Calculated band gap and effective electron mass for crystals of space group Pm

Below are calculated values of the band gap and effective electron mass for 15 crystals of space group Pm, obtained with GLLB-SC in GPAW. Each structure was first relaxed with r2SCAN, and these calculations started from the result.

| crystal | band gap (eV) | electron mass (mₑ) |
|---|---|---|
| Zn6WMoN8 | 3.484 | 1.545 |
| HfSi4GeN8 | 4.940 | 0.580 |
| Sc3InO6 | 5.331 | 0.570 |
| Si4GePbN8 | 3.047 | 0.564 |
| Bi4SeS3I4 | 3.068 | 0.419 |
| Bi4Se3SI4 | 2.857 | 0.390 |
| SiGe5N8 | 4.196 | 0.292 |
| Si2GeSn3N8 | 2.709 | 0.273 |
| Mg4Cd4Te5Se3 | 2.297 | 0.178 |
| ZnCd3SeS3 | 2.304 | 0.154 |
| ZnCdSeS | 1.896 | 0.141 |
| MgZnCd2Te4 | 1.800 | 0.117 |
| MgZn3Cd4Te5Se3 | 1.384 | 0.110 |
| ZnCd3TeSe2S | 1.061 | 0.104 |
| ZnCd3Se4 | 1.499 | 0.101 |

The band gap tends to follow the effective electron mass, being larger for most crystals whose effective electron mass is larger. Si4GePbN8 and SiGe5N8 go against this tendency: with an effective electron mass of 0.564 mₑ, Si4GePbN8 exceeds SiGe5N8 (0.292 mₑ) in this respect, yet its band gap, 3.047 eV, is smaller than that of SiGe5N8, 4.196 eV. The comparison of Zn6WMoN8 and Sc3InO6 does not fit the tendency either, since Zn6WMoN8 has the larger effective electron mass, 1.545 mₑ against 0.570 mₑ, while its band gap is smaller, 3.484 eV against 5.331 eV for Sc3InO6. The mean effective electron mass is 0.129 mₑ among the 7 crystals that contain cadmium and 0.579 mₑ among those that do not. Sc3InO6 and Si4GePbN8 differ little in effective electron mass, at 0.570 mₑ and 0.564 mₑ, but clearly in band gap, at 5.331 eV and 3.047 eV.